**Results for crystals of space group R-3m: elastic constant C13, elastic constant C44 and Young's modulus**

For 9 crystals of space group R-3m, the elastic constant C13, elastic constant C44 and Young's modulus were calculated with MACE-MPA-0 using MACE. The results are given in the table below.

| crystal | C13 (GPa) | C44 (GPa) | Young's modulus (GPa) |
|---|---|---|---|
| CrMoN2 | 162 | 121 | 232.8 |
| Co3Ru2Si10 | 144 | 50 | 91.9 |
| Ti3AlN4 | 143 | 154 | 367.4 |
| Hf2CO | 120 | 93 | 281.8 |
| Hf4WSi5 | 107 | 98 | 121.6 |
| AlAuS2 | 54 | 18 | 82.5 |
| Ge4SnSe5 | 49 | 48 | 74.8 |
| Cd2AsI | 24 | 4 | 17.3 |
| LaNd | 11 | 16 | 44.5 |

Among these crystals, the Young's modulus reached its maximum of 367.4 GPa for Ti3AlN4 and its minimum of 17.3 GPa for Cd2AsI. A tendency was seen for the elastic constant C44 to be higher in crystals with a higher Young's modulus. Compared with CrMoN2, Hf2CO had a higher Young's modulus (281.8 GPa against 232.8 GPa) but a lower elastic constant C44 (93 GPa against 121 GPa), contrary to the trend.